Results for oxygen interstitials in crystals that contain sulfur: maximum gap near the Fermi level and defect formation energy

Each row below is one of 14 oxygen interstitials in crystals that contain sulfur, with its maximum gap near the Fermi level and defect formation energy as calculated by VASP using PBEsol.

| crystal | crystal structure | defect | max. gap near the Fermi level (eV) | defect formation energy (eV) |
|---|---|---|---|---|
| MgS | wurtzite | O interstitial, +1.6% biaxial strain in the (0001) plane, cell of 37 atoms | 2.8 | −0.865 |
| Na2Be3S4 | P-6m2 | O interstitial, cell of 28 atoms | 2.5 | −2.433 |
| La2SO2 | P-3m1 | O interstitial, cell of 31 atoms | 2.5 | −0.661 |
| ZnS | wurtzite | O interstitial, cell of 37 atoms | 2.1 | 0.155 |
| BaNa4S2Br2 | P4/mmm | O interstitial, cell of 37 atoms | 2.1 | −1.134 |
| Be4CdSe2S3 | R3m | O interstitial, cell of 41 atoms | 1.8 | −0.389 |
| ZnAl2S4 | spinel | O interstitial, cell of 29 atoms | 1.7 | −0.701 |
| Mg3Zn5Se4S4 | Pm | O interstitial, cell of 33 atoms | 1.6 | −0.866 |
| ZnCd3SeS3 | Ima2 | O interstitial, cell of 33 atoms | 0.8 | −0.148 |
| Al2CS | R3m | O interstitial, cell of 29 atoms | 0.8 | −1.495 |
| Zn2CdSeS2 | P3m1 | O interstitial, cell of 25 atoms | 0.7 | −0.289 |
| CdPbSeS | R3m | O interstitial, cell of 29 atoms | 0.7 | −0.771 |
| PtSnS4 | Imma | O interstitial, cell of 25 atoms | 0.6 | −0.995 |
| ZnHgS2 | R3m | O interstitial, cell of 29 atoms | 0.5 | −0.338 |

Knowing the defect formation energy of a crystal here tells you little about its maximum gap near the Fermi level. If you split the table, the 6 crystals that contain zinc come to a mean defect formation energy of −0.364 eV, compared with −1.093 eV for the rest. The highest defect formation energy in this set belongs to the O interstitial in ZnS (0.155 eV). The lowest belongs to the O interstitial in Na2Be3S4 (−2.433 eV). The O interstitial in MgS and the O interstitial in Mg3Zn5Se4S4 have nearly the same defect formation energy (−0.865 eV and −0.866 eV), but their maximum gaps near the Fermi level clearly differ: 2.8 eV against 1.6 eV.